What the table holds is the minimum direct gap, lattice parameter a and density of 6 crystals of space group I-42m that contain oxygen, and every value comes from a TPSS calculation run in VASP 6.6.1.

```
crystal    minimum direct gap (eV)  a (Å)  density (g/cm³)
SrCaTi2O6                    2.263   5.46              4.5
CaZn3O4                      1.523   4.81              4.7
CaTi2PbO6                    1.893   5.47              6.2
Zr3HfO8                      4.256   5.10              7.1
MgZn3O4                      1.345   4.59              4.9
Zn3CdO4                      0.298   4.74              5.9
```

Broadly, crystals with a larger minimum direct gap also have a larger lattice parameter a, though not every pair follows this. Take Zr3HfO8 and CaTi2PbO6, though. The minimum direct gap of Zr3HfO8 is larger, 4.256 eV to 1.893 eV, but its lattice parameter a, at 5.10 Å, is smaller than the 5.47 Å of CaTi2PbO6. Nothing in the table has a lattice parameter a above that of CaTi2PbO6, 5.47 Å, or below that of MgZn3O4, 4.59 Å. Averaging the lattice parameter a over the 3 crystals that contain zinc gives 4.71 Å. Over the others it gives 5.34 Å.